Elastic constant C12, lattice parameter c and transverse speed of sound across crystals of space group I-42m that contain tellurium

For 16 crystals of space group I-42m that contain tellurium I calculated the elastic constant C12, lattice parameter c and transverse speed of sound with MACE-MPA-0, using MACE 0.3.16, and collected the results below.

| crystal | C12 (GPa) | c (Å) | transverse speed of sound (km/s) |
|---|---|---|---|
| Ca2GaAgTe4 | 26.15 | 13.29 | 1.19 |
| Ca2AlAgTe4 | 29.59 | 13.23 | 1.32 |
| Mg2ZnHgTe4 | 30.60 | 12.89 | 1.69 |
| GaAgHg2Te4 | 29.72 | 12.82 | 1.42 |
| Mn2GaAgTe4 | 33.19 | 12.67 | 1.59 |
| Mg2GaCuTe4 | 33.63 | 12.64 | 1.87 |
| Al2CuAgTe4 | 37.43 | 12.60 | 1.83 |
| Mg2AlCuTe4 | 34.88 | 12.58 | 1.91 |
| Cu3BiTe4 | 35.93 | 12.43 | 1.10 |
| Zn2GaAgTe4 | 33.97 | 12.36 | 1.75 |
| Zn2AlAgTe4 | 33.87 | 12.32 | 1.80 |
| Ga4GeSb2Te | 38.98 | 12.28 | 2.12 |
| Al4GeSb2Te | 41.91 | 12.24 | 2.44 |
| Zn2AlCuTe4 | 36.91 | 12.23 | 2.00 |
| Cu3PTe4 | 39.83 | 11.75 | 1.67 |
| AlNi2AgTe4 | 51.40 | 11.75 | 1.74 |

Of all the crystals here, Ca2GaAgTe4 has the lowest elastic constant C12, 26.15 GPa, and AlNi2AgTe4 the highest, 51.40 GPa. Crystals with a larger lattice parameter c mostly have a lower elastic constant C12, though not in every case. This does not hold for Al2CuAgTe4 and Zn2AlAgTe4, though: the lattice parameter c of Al2CuAgTe4 is larger (12.60 Å compared with 12.32 Å), yet its elastic constant C12 is higher than that of Zn2AlAgTe4 (37.43 GPa compared with 33.87 GPa). Ga4GeSb2Te and Zn2AlCuTe4 are another exception: Ga4GeSb2Te has the larger lattice parameter c (12.28 Å against 12.23 Å), yet its elastic constant C12 is higher (38.98 GPa against 36.91 GPa).